**Worked example: layer spacing, mean nearest-neighbour distance and interlayer binding energy of sheets that contain sulfur**

For this exercise we calculated the layer spacing, mean nearest-neighbour distance and interlayer binding energy of 8 sheets that contain sulfur with MACE-MPA-0+D3(BJ), using MACE, and collected the results in the table.

| crystal | form | layer spacing (Å) | mean nearest-neighbour distance (Å) | binding energy of the two layers (J/m²) |
|---|---|---|---|---|
| SnS2 | parallel, S over S | 6.34 | 2.579 | 0.21 |
| ZrS2 | parallel, S over S | 6.09 | 2.561 | 0.30 |
| InS | turned 180°, S over a hollow | 8.23 | 2.535 | 0.30 |
| WTeS | turned 180°, S over a hollow | 6.43 | 2.527 | 0.74 |
| GaInSeS | turned 180°, Se over Ga | 8.16 | 2.524 | 0.33 |
| GaInS2 | parallel, S over S | 8.48 | 2.451 | 0.21 |
| WS2 | turned 180°, S over S | 6.64 | 2.409 | 0.33 |
| SiSnCS | parallel, Sn over S | 8.36 | 2.000 | 0.20 |

Crystals with a larger layer spacing mostly have a smaller mean nearest-neighbour distance, although this is a tendency rather than a strict rule. InS and WS2 go against this. The layer spacing is larger for InS (8.23 Å) than for WS2 (6.64 Å), whereas the mean nearest-neighbour distance of InS, 2.535 Å, is larger than that of WS2, 2.409 Å. No crystal in the table exceeds SnS2 in mean nearest-neighbour distance (2.579 Å), and none falls below SiSnCS (2.000 Å).